The table lists the band gaps of 7 crystals that contain selenium, as calculated with r2SCAN+rVV10 in the unnamed plane-wave code. No calculation is involved in the mean atomic mass, which is given by the formula of each crystal.

| crystal | structure | mean atomic mass (u) | band gap (eV) |
|---|---|---|---|
| MgSe | P6_3mc | 51.6 | 3.33 |
| MgSe2 | Pa-3 | 60.7 | 2.07 |
| ZrSeS | P3m1 | 67.4 | 0.91 |
| GaSe | R3m | 74.3 | 1.43 |
| ZnSe2 | Pa-3 | 74.4 | 1.16 |
| In2Se3 | P6_1 | 93.3 | 1.50 |
| SnSe | GeS type | 98.8 | 0.89 |

Crystals with a larger band gap tend to have a lower mean atomic mass. The tendency is not followed by In2Se3 and ZrSeS. Although the band gap of In2Se3 is larger (1.50 eV against 0.91 eV), its mean atomic mass is higher than that of ZrSeS (93.3 u against 67.4 u). Values of band gap extend from 0.89 eV, calculated for SnSe, up to 3.33 eV, calculated for MgSe.